Here you will find 7 crystals of two elements together with their density and minimum optical phonon frequency. Every value comes from a PBEsol calculation run in GPAW.

```
crystal,structure,density (g/cm³),min. optical phonon at Γ (cm⁻¹)
Zn2C,antifluorite,7.0,210
VIr,P4/mmm,15.0,179
PdRh2,Immm,12.4,141
VPt3,Cu3Au type,18.2,116
PtW,P4/mmm,20.8,111
NiTe,NiAs type,8.8,99
InS,Pnnm,5.3,41
```

The density does not follow the minimum optical phonon frequency in any obvious pattern within this set. The highest minimum optical phonon frequency in this set belongs to Zn2C (210 cm⁻¹). The lowest belongs to InS (41 cm⁻¹).